# Calculated lattice parameter a and density of crystals of space group P4/mmm that contain bromine

Below are lattice parameter a and density of 12 crystals of space group P4/mmm that contain bromine, all computed with SevenNet-l3i5 using SevenNet 0.13.0.

| crystal | a (Å) | density (g/cm³) |
|---|---|---|
| In3BrO4 | 3.8828 | 6.19 |
| TaBrO2 | 3.8912 | 6.00 |
| SrCaPBr | 4.4188 | 3.45 |
| KFeBr4 | 5.0081 | 3.43 |
| CsFeBr4 | 5.0949 | 4.07 |
| Cs2CuPBr6 | 5.2786 | 4.47 |
| Cs2AuPBr6 | 5.3486 | 4.91 |
| Cs2AgPBr6 | 5.3775 | 4.44 |
| Cs2InPBr6 | 5.5927 | 4.25 |
| Cs2CaSnBr6 | 5.8356 | 3.76 |
| Ca2SnPBr3 | 5.9832 | 3.77 |
| CsPbIBr2 | 6.0213 | 4.52 |

- The lattice parameter a and the density show no clear relation in this table.
- Averaged over the 7 crystals that contain caesium, the lattice parameter a is 5.5070 Å. For the rest it is 4.6368 Å.
- The lattice parameter a is not monotonic down the group (Cs2CuPBr6 5.2786 Å, Cs2AgPBr6 5.3775 Å, Cs2AuPBr6 5.3486 Å).